Computed values of band gaps for crystals with the zinc-blende structure

For 14 crystals with the zinc-blende structure, the band gaps given below were calculated with B3LYP, using VASP. Structural relaxation preceded these calculations and was performed with PBEsol. The mean atomic mass is determined by the formula and requires no calculation.

```
crystal	mean atomic mass (u)	band gap (eV)
CdS	72	2.532
AlP	29	2.972
AlAs	51	2.769
BN	12	6.566
GaSb	96	1.014
ZnS	49	3.849
GaN	42	3.454
InSb	118	0.685
CuI	95	3.071
BeSe	44	4.136
CdSe	96	1.887
GaP	50	2.836
SiC	20	3.009
AlSb	74	2.431
```

The band gap ranges from 0.685 eV for InSb to 6.566 eV for BN. The mean atomic mass tends to fall as the band gap rises across the table. Although ZnS has a larger band gap than AlP (3.849 eV and 2.972 eV), its mean atomic mass of 49 u is higher than the 29 u of AlP. In addition, CuI has a larger band gap than AlAs (3.071 eV and 2.769 eV, respectively) but a higher mean atomic mass (95 u and 51 u, respectively), which constitutes a further exception. For AlSb 2.431 eV, GaSb 1.014 eV, InSb 0.685 eV, which differ only in one element taken from successive periods of the same group, the band gap decreases steadily.